Values of density, elastic constant C11 and volume per atom for crystals that contain lanthanum

This table lists the density, elastic constant C11 and volume per atom of 17 crystals that contain lanthanum, calculated with SevenNet-l3i5 in SevenNet.

```
crystal     structure  density (g/cm³)  C11 (GPa)  volume per atom (Å³)
LaGa3B4O12        R32             4.73     295.95                  10.2
LaTiAl2O6       P-3m1             4.83     195.04                  11.6
LaScTiAlO6         R3             5.05     278.93                  11.7
La3Al2RuO9     P4/mmm             6.79     293.66                  11.7
La2ScAlO6      P4/mmm             6.02     305.31                  12.3
LaTaSiGeO8      I-4m2             6.02     241.53                  12.6
LaAlPbO4         I4mm             7.77     220.80                  13.3
LaScAlBiO6         R3             6.32     227.89                  13.6
RbLaHf2O6      P4/mmm             7.92     301.44                  14.2
LaScO3            R32             5.26     236.42                  14.6
LaLuO3           P3m1             8.15     191.54                  14.7
LaTiBiO6         P312             6.15     210.09                  14.7
La3ScO6            R3             5.79     212.06                  16.0
La2HS2F         P-6m2             5.25     158.08                  19.1
LaZn2Al2        P-3m1             4.77      78.88                  22.5
LaScIn6        P4/mmm             7.16      66.12                  25.3
LaCeTa2Se2       P4mm             8.47      97.25                  26.1
```

La2ScAlO6 comes out on top for elastic constant C11 with 305.31 GPa, while LaScIn6 sits at the bottom with 66.12 GPa. There is a general tendency here: the elastic constant C11 is mostly lower where the volume per atom is larger. RbLaHf2O6 and LaTiAl2O6 go against the trend. With 14.2 Å³ against 11.6 Å³, RbLaHf2O6 has the larger volume per atom, yet its elastic constant C11 of 301.44 GPa is higher than the 195.04 GPa of LaTiAl2O6. The mean elastic constant C11 is 246.97 GPa across the 13 crystals that contain oxygen, compared with 100.08 GPa across the others. LaTiAl2O6 and La3Al2RuO9 have nearly the same volume per atom (11.6 Å³ and 11.7 Å³), but clearly different values of elastic constant C11: 195.04 GPa and 293.66 GPa.